Here we have 10 crystals that contain arsenic, and for each one the volume per atom and elastic constant C33 were calculated with MACE-MPA-0, using MACE 0.3.16.

```
crystal      structure  volume per atom (Å³)  C33 (GPa)
Rb5Sr2As3       I4/mmm                 39.46      26.77
Ca4As2Se         P-6m2                 36.57      79.36
LiGa3As2Se2      P-4m2                 23.81      53.82
GaAlAs2          P-4m2                 23.55     100.83
SrZnAl2As         P3m1                 23.54      64.98
Cu4SnAs10          R3m                 22.88      88.72
Al2AsP           P-4m2                 21.94     127.91
Al2Ga4As5N        P3m1                 21.60     134.16
Ga8As4P3N          R3m                 20.97     138.91
HfTa3As2C2        P3m1                 14.59     321.66
```

Of all the crystals here, the elastic constant C33 is highest for HfTa3As2C2 (321.66 GPa) and lowest for Rb5Sr2As3 (26.77 GPa). On the whole, the larger the volume per atom, the lower the elastic constant C33, as a rule rather than without fail. Compare Ca4As2Se with LiGa3As2Se2. The volume per atom is larger for Ca4As2Se (36.57 Å³ against 23.81 Å³), but the elastic constant C33 of Ca4As2Se is higher (79.36 GPa against 53.82 GPa).